**Mean nearest-neighbour distance, band gap and density of crystals that contain nitrogen**

AM05 calculations in VASP supply the mean nearest-neighbour distance, band gap and density for the 13 crystals that contain nitrogen of this table. The column of mean atomic mass is taken from the formula of each crystal.

<table>
<tr><th>crystal</th><th>mean nearest-neighbour distance (Å)</th><th>band gap (eV)</th><th>density (g/cm³)</th><th>mean atomic mass (u)</th></tr>
<tr><td>Sc3InN4 (R-3m)</td><td>2.246</td><td>0.6</td><td>5.5</td><td>38</td></tr>
<tr><td>ScGaN2 (Fd-3m)</td><td>2.161</td><td>1.3</td><td>5.8</td><td>36</td></tr>
<tr><td>InAlN2 (P-4m2)</td><td>1.976</td><td>1.2</td><td>5.5</td><td>42</td></tr>
<tr><td>HfWN2 (P4/mmm)</td><td>2.191</td><td>0.0</td><td>15.4</td><td>98</td></tr>
<tr><td>BN (wurtzite)</td><td>1.559</td><td>5.0</td><td>3.5</td><td>12</td></tr>
<tr><td>Hf2Pb2N3F3 (Pmmm)</td><td>2.237</td><td>0.0</td><td>10.0</td><td>87</td></tr>
<tr><td>HfWN2 (P-3m1)</td><td>2.200</td><td>0.0</td><td>15.3</td><td>98</td></tr>
<tr><td>Y2AlGa3N6 (Cm)</td><td>1.973</td><td>1.7</td><td>5.3</td><td>42</td></tr>
<tr><td>Al2GaInN4 (I-4)</td><td>1.934</td><td>2.1</td><td>5.2</td><td>37</td></tr>
<tr><td>LiPN2 (I-42d)</td><td>1.755</td><td>3.7</td><td>2.9</td><td>16</td></tr>
<tr><td>AlGaAsN (Pmm2)</td><td>2.092</td><td>0.0</td><td>4.8</td><td>46</td></tr>
<tr><td>Y2Al3N5 (R-3m)</td><td>2.162</td><td>0.5</td><td>5.1</td><td>33</td></tr>
<tr><td>HfTiCN (P4/mmm)</td><td>2.196</td><td>0.0</td><td>9.8</td><td>63</td></tr>
</table>

In most cases, a crystal with a higher mean atomic mass has a smaller band gap. One exception is Y2AlGa3N6. It has a higher mean atomic mass than Y2Al3N5, 42 u against 33 u, but a larger band gap, 1.7 eV against 0.5 eV. The 4 crystals that contain hafnium have a mean band gap of 0.0 eV. The others average 1.8 eV.